### Point defects in crystals that contain palladium: maximum shift of a host atom and outward shift of the neighbours

The table lists the maximum shift of a host atom and outward shift of the neighbours of 19 point defects in crystals that contain palladium, calculated with PET-OMat-S in UPET 0.3.1.

```
crystal     crystal structure                                                             defect  max. shift of a host atom (Å)  mean outward shift of neighbours (Å)
PdTe2                    Pa-3                                Pd-on-Te antisite, cell of 24 atoms                          0.391                                 -0.02
EuAl9CoPd               P-6m2                 Co-on-Al antisite (10-fold site), cell of 24 atoms                          0.347                                 -0.14
NiPdSi2                P2_1/m                  Ni-on-Si antisite (6-fold site), cell of 32 atoms                          0.227                                  0.12
PdSe2                    Pa-3                                Pd-on-Se antisite, cell of 24 atoms                          0.225                                  0.04
Ni2PdPtSi4                 Pm                                Si-on-Pt antisite, cell of 32 atoms                          0.169                                  0.00
ZnPd3                P6_3/mmc                                       Pd vacancy, cell of 23 atoms                          0.124                                 -0.04
TaNbPdS6                    –            Pd-on-S antisite (site 1 of 6), sheet, cell of 27 atoms                          0.103                                  0.06
ZnPd2                    Pnma                                Pd-on-Zn antisite, cell of 24 atoms                          0.103                                  0.04
AlPd                CsCl type                                Al-on-Pd antisite, cell of 32 atoms                          0.096                                  0.08
Fe12PdPt3              I4/mmm                         Pt vacancy (site 1 of 2), cell of 31 atoms                          0.088                                 -0.07
Au2Pd                  I4/mmm                                       Pd vacancy, cell of 26 atoms                          0.075                                 -0.04
PdPt2                  I4/mmm                                       Pd vacancy, cell of 26 atoms                          0.070                                 -0.05
Pd2Pt                  I4/mmm                                       Pd vacancy, cell of 26 atoms                          0.057                                 -0.05
PdPt2IrSi4                 Pm  Ir-on-Pt antisite (next to 2 Pd, 2 Pt and 6 Si), cell of 32 atoms                          0.054                                 -0.02
FePd                     R-3m                                Fe-on-Pd antisite, cell of 32 atoms                          0.039                                 -0.03
CoPdO2                   R-3m                                       Pd vacancy, cell of 27 atoms                          0.024                                  0.01
Fe6PdPt                P4/mmm                                Pt-on-Pd antisite, cell of 32 atoms                          0.016                                  0.00
PdPt                     R-3m                                Pd-on-Pt antisite, cell of 32 atoms                          0.003                                  0.00
ZrPd3              Cu3Au type                                       Zr vacancy, cell of 31 atoms                          0.002                                  0.00
```

The outward shift of the neighbours and the maximum shift of a host atom show no systematic relation here. With 0.12 Å, the outward shift of the neighbours of the Ni-on-Si antisite in NiPdSi2 is the largest in the set. With -0.14 Å, that of the Co-on-Al antisite in EuAl9CoPd is the smallest.